### Table of band gaps for crystals that contain zinc

Below are 16 crystals that contain zinc with their band gaps. The values come from calculations with HSEsol, run in VASP 6.6.1. The structures were relaxed with PBEsol before these calculations. The mean atomic mass comes from the chemical formula, not from the calculations. Calculations of this kind do not show whether all of these crystals can be made. Some exist only on paper.

```
crystal	structure	mean atomic mass (u)	band gap (eV)
GdZn	CsCl type	111.3	0.000
ZnCdAsCl	P-6m2	72.0	0.000
HgZnTe2	P-4m2	130.3	0.831
ZnCdHgTe3	P3m1	126.9	0.889
ZnHgS2	R3m	82.5	1.354
SrZn2P2	P-3m1	56.1	1.372
ZnCdTeSe	Pmm2	96.1	1.464
ZnSe	P6_422	72.2	1.670
MgZnCd2Te4	Cm	103.1	1.885
ZnTe	wurtzite	96.5	2.165
MgZnTe2	P-4m2	86.2	2.379
MgZn5Se3S3	Pm	57.0	2.681
BaZnSO	Cmcm	62.7	3.275
MgZnO2	R3m	30.4	3.278
MgZn2S3	R3m	41.9	3.519
MgZnO2	R-3m	30.4	4.338
```

Where the mean atomic mass is higher, the band gap is mostly smaller. This does not hold for MgZnCd2Te4 and ZnCdAsCl. MgZnCd2Te4 has the higher mean atomic mass of the two, 103.1 u against 72.0 u. Its band gap of 1.885 eV is larger than the 0.000 eV of ZnCdAsCl. Of these crystals, 3 contain oxygen. Their mean band gap is 3.630 eV, against 1.555 eV for the others.